Computed values for crystals that contain oxygen: elastic constant C44 and elastic constant C13

The table lists the elastic constant C44 and elastic constant C13 of 14 crystals that contain oxygen, calculated with MACE-MPA-0+D3(BJ) in MACE.

```
crystal        structure  C44 (GPa)  C13 (GPa)
YIO               P4/nmm          6       11.1
BaSr2Si6N2O12        P-3         33       29.9
SrSc2B2O7            R32          7       51.7
LiYO2           I4_1/amd         64       57.4
Mg4NbAlO8            I-4         47       72.9
Na2TaNbO6         P4/mmm         71       76.1
ScZnInO4             R3m         47       83.7
Y2O3                R-3c         63       88.1
Sr2HfSnO6           P4/m         90       91.8
Lu3GaO6               R3         73      105.6
ScGaIn2O6             R3         68      109.7
La2ZnSiO6         P4/mmm         77      118.0
ScTiTaO6          P4_2nm         96      138.2
Zr3HfO8             R-3m        162      215.0
```

Crystals with a higher elastic constant C13 tend to have a higher elastic constant C44 as well, though not without exception. An exception can be seen in ScZnInO4 and LiYO2. With an elastic constant C13 of 83.7 GPa against 57.4 GPa, ScZnInO4 has the higher elastic constant C13, and still its elastic constant C44 is lower: 47 GPa against 64 GPa for LiYO2. With 162 GPa, the elastic constant C44 of Zr3HfO8 is the highest in the table. The elastic constant C44 of YIO, 6 GPa, is the lowest.